**Calculated lattice parameter a and density of crystals with the half-Heusler structure**

For 10 crystals with the half-Heusler structure, the lattice parameter a and density were calculated with PET-OMat-S, using UPET, and are given below. Unlike the other columns, the mean atomic mass followed directly from the chemical formula.

| crystal | a (Å) | density (g/cm³) | mean atomic mass (u) |
|---|---|---|---|
| LiCdP | 6.1298 | 4.34 | 50.11 |
| NiSiC | 5.0660 | 5.05 | 32.93 |
| ZrCoBi | 6.2292 | 9.87 | 119.71 |
| TiCoBi | 6.0323 | 9.56 | 105.26 |
| InCuAu | 6.2941 | 10.00 | 125.11 |
| PdWSi | 5.9045 | 10.27 | 106.12 |
| LuPtSb | 6.5298 | 11.73 | 163.94 |
| TaAlPt | 6.0644 | 12.00 | 134.34 |
| HfCoBi | 6.1967 | 12.46 | 148.80 |
| LiZnN | 4.9255 | 4.80 | 28.78 |

The lattice parameter a tended to follow the mean atomic mass. Crystals whose mean atomic mass was higher generally showed a larger lattice parameter a. PdWSi and LiCdP went against this. With a mean atomic mass of 106.12 u, PdWSi exceeded LiCdP, at 50.11 u, yet the lattice parameter a of PdWSi was 5.9045 Å and thus smaller than the 6.1298 Å of LiCdP.